## Results for crystals of space group Pmm2 that contain nitrogen (density and mean nearest-neighbour distance)

For this table I ran UPET with PET-OMAD-S on 11 crystals of space group Pmm2 that contain nitrogen and took their density and mean nearest-neighbour distance from the output. Keep in mind that the mean atomic mass is not a computed result. It is fixed by the composition.

| crystal | density (g/cm³) | mean atomic mass (u) | mean nearest-neighbour distance (Å) |
|---|---|---|---|
| NbWCN | 12.0 | 76 | 2.19 |
| WMo3N2 | 11.7 | 83 | 2.09 |
| TaNb3C2N2 | 9.7 | 64 | 2.23 |
| AlIn3SbN3 | 6.2 | 67 | 2.14 |
| AlGa3SbN3 | 5.4 | 50 | 2.03 |
| AlGaSbN | 5.3 | 58 | 2.14 |
| AlGaAsN | 4.8 | 46 | 2.10 |
| YScAl2N4 | 4.8 | 30 | 2.10 |
| AlGaPN | 3.9 | 35 | 2.06 |
| Al3Ga3P5N | 3.4 | 38 | 2.28 |
| Al4SbP2N | 3.4 | 38 | 2.18 |

I see a general trend: a higher density usually comes with a higher mean atomic mass. I'd point out YScAl2N4 and Al3Ga3P5N as a counterexample. YScAl2N4 has a density of 4.8 g/cm³ and Al3Ga3P5N one of 3.4 g/cm³, while their mean atomic masses are 30 u and 38 u, so the mean atomic mass of YScAl2N4 is lower. The reason Al3Ga3P5N comes out less dense than YScAl2N4, despite its heavier atoms, is the volume per atom. It is 18.57 Å³ for Al3Ga3P5N and 10.64 Å³ for YScAl2N4. The density goes up with each heavier member of the group: AlGaPN 3.9 g/cm³, AlGaAsN 4.8 g/cm³, AlGaSbN 5.3 g/cm³.